For 6 chromium-doped crystals that contain tellurium, distance to the site's neighbours and gap between filled and empty levels were computed using r2SCAN+rVV10 in the unnamed plane-wave code, and the results are collected below.

| crystal | crystal structure | defect | mean distance to neighbours (Å) | gap between filled and empty levels (eV) |
|---|---|---|---|---|
| Sb2Te3 | R-3m | Cr-doped, cell of 35 atoms | 2.811 | 0.2 |
| WTe2 | P6_3/mmc | Cr-doped, cell of 24 atoms | 2.649 | 0.7 |
| WMoTe4 | Cm | Cr-doped, cell of 36 atoms | 2.680 | 0.4 |
| WMoTe2S2 | P-6m2 | Cr-doped, −1.6% biaxial strain in the (0001) plane, cell of 24 atoms | 2.395 | 0.0 |
| ZnTe | wurtzite | Cr-doped, cell of 36 atoms | 2.691 | 0.0 |
| WMo3Te7Se | P3m1 | Cr-doped, cell of 48 atoms | 2.641 | 0.6 |

Here the gap between filled and empty levels gives no useful hint about the distance to the site's neighbours.